Calculated elastic constant C12 and lattice parameter c for crystals of the NiAs type

The table lists the elastic constant C12 and lattice parameter c of 19 crystals of the NiAs type, all calculated with PBEsol in the unnamed plane-wave code.

| crystal | C12 (GPa) | c (Å) |
|---|---|---|
| NbC | 175.9 | 5.3015 |
| PdSi | 164.2 | 5.3306 |
| NiS | 157.3 | 5.0717 |
| NiSe | 130.6 | 5.0983 |
| RhPb | 118.7 | 5.7391 |
| AuSi | 116.4 | 5.4381 |
| AlRu | 115.4 | 7.7771 |
| IrPb | 113.5 | 5.6013 |
| NiTe | 101.4 | 5.1735 |
| PtPb | 98.1 | 5.4674 |
| PdPb | 90.7 | 5.5070 |
| AuBi | 87.5 | 5.5312 |
| AuSn | 83.0 | 5.5404 |
| BaO | 67.2 | 6.5380 |
| ScS | 54.8 | 6.3749 |
| SiSn | 50.2 | 6.9981 |
| SiPb | 46.0 | 7.4226 |
| LaI | 28.2 | 9.4448 |
| InI | 13.8 | 8.4927 |

At 175.9 GPa, the elastic constant C12 of NbC is the highest in the table. At the other end stands InI, whose elastic constant C12 of 13.8 GPa is the lowest. Crystals with a higher elastic constant C12 tend to have a smaller lattice parameter c. AlRu and AuSn provide a counterexample. The elastic constant C12 of AlRu is higher (115.4 GPa against 83.0 GPa), but the lattice parameter c of AlRu is larger (7.7771 Å against 5.5404 Å). The same departure appears when RhPb is set against PtPb, since RhPb has the higher elastic constant C12 of the two (118.7 GPa versus 98.1 GPa) while its lattice parameter c is larger, at 5.7391 Å as opposed to 5.4674 Å. The comparison of AlRu with IrPb shows that a similar elastic constant C12 (115.4 GPa and 113.5 GPa) does not imply a similar lattice parameter c (7.7771 Å and 5.6013 Å). The elastic constant C12 falls step by step along NiS 157.3 GPa, NiSe 130.6 GPa, NiTe 101.4 GPa, where one element is replaced by the next one down its group.